**Sheets that contain titanium, with computed electron affinity, ionisation energy and mean nearest-neighbour distance**

Listed below are the electron affinity, ionisation energy and mean nearest-neighbour distance of 14 sheets that contain titanium. None of the values is taken from experiment: each was calculated with r2SCAN+D3(BJ), with VASP 6.6.1 used for the runs.

| crystal | form | electron affinity (eV) | ionisation energy (eV) | mean nearest-neighbour distance (Å) |
|---|---|---|---|---|
| TiS2 | 3 layers | 5.86 | 6.1 | 2.417 |
| Hf4TiSnS12 | single layer | 5.84 | 6.7 | 2.504 |
| TiSn2S6 | single layer | 5.81 | 6.7 | 2.499 |
| Hf2TiS6 | single layer | 5.60 | 6.5 | 2.476 |
| HfTiS4 | single layer | 5.56 | 6.4 | 2.453 |
| ZrHfTiS6 | 2 layers | 5.53 | 6.5 | 2.466 |
| HfTiSe2S2 | single layer | 5.49 | 5.9 | 2.496 |
| ZrTi2Sn2Se10 | 2 layers | 5.48 | 5.9 | 2.609 |
| Hf2TiSe3S3 | 2 layers | 5.47 | 6.0 | 2.524 |
| Zr2TiSe6 | single layer | 5.35 | 5.7 | 2.619 |
| Zr2HfTiSe8 | single layer | 5.35 | 5.8 | 2.628 |
| Hf4TiSe10 | single layer | 5.33 | 5.8 | 2.629 |
| Hf2TiSe6 | single layer | 5.32 | 5.7 | 2.608 |
| ZrHf2TiSe8 | single layer | 5.24 | 5.8 | 2.615 |

The electron affinity ranges from 5.24 eV for ZrHf2TiSe8 to 5.86 eV for TiS2. If the crystals are compared pairwise, the one with the higher ionisation energy mostly also has the larger electron affinity. If Hf2TiS6 is compared with TiS2, the tendency is seen to be reversed. The ionisation energy of Hf2TiS6 (6.5 eV) is higher than that of TiS2 (6.1 eV), whereas its electron affinity (5.60 eV) is smaller than that of TiS2 (5.86 eV). A second departure from the trend is seen for ZrHf2TiSe8 and Zr2TiSe6. Here the higher ionisation energy is held by ZrHf2TiSe8, at 5.8 eV as opposed to 5.7 eV, whereas its electron affinity of 5.24 eV is smaller than the value of 5.35 eV calculated for Zr2TiSe6. Averaged over the 8 crystals that contain selenium, the electron affinity comes to 5.38 eV, against 5.70 eV for the crystals that do not.